**Crystals that contain sulfur: effective electron mass and band gap**

Using GPAW at the GLLB-SC level, we have calculated the effective electron mass and band gap of 10 crystals that contain sulfur, and the table below sets them side by side. The geometries entering these calculations come from a prior relaxation with PBE+D3(BJ). We should add that the mean atomic mass does not come from the calculations, since it is fixed by the chemical formula alone.

| crystal | electron mass (mₑ) | mean atomic mass (u) | band gap (eV) |
|---|---|---|---|
| MgHgS10 (C2/m) | 0.6 | 45.5 | 0.69 |
| BiAsS2I2 (Pmc2_1) | 0.4 | 100.3 | 2.45 |
| CdPbSeS (P3m1) | 0.2 | 107.7 | 0.40 |
| TiSn4S10 (P-3m1) | 1.0 | 56.2 | 1.12 |
| MgZnS10 (C2/m) | 2.2 | 34.2 | 1.93 |
| Sb7AsS12 (Pm) | 0.5 | 65.6 | 1.90 |
| Sb2SeSI2 (Pmc2_1) | 0.4 | 101.4 | 2.33 |
| ZrSn2S6 (P-3m1) | 0.6 | 57.9 | 1.91 |
| HfSn4S10 (P-3m1) | 0.5 | 64.9 | 2.10 |
| Sb2S3 (Pnma) | 0.5 | 67.9 | 2.04 |

Of the crystals in the table, MgZnS10 has the largest effective electron mass, 2.2 mₑ, and CdPbSeS the smallest, 0.2 mₑ. In most cases, a crystal with a higher mean atomic mass has a smaller effective electron mass, though this should be read as a tendency rather than a strict rule. TiSn4S10 is one case that doesn't fit. Its mean atomic mass of 56.2 u is higher than the 45.5 u of MgHgS10. Its effective electron mass of 1.0 mₑ is larger than the 0.6 mₑ of MgHgS10.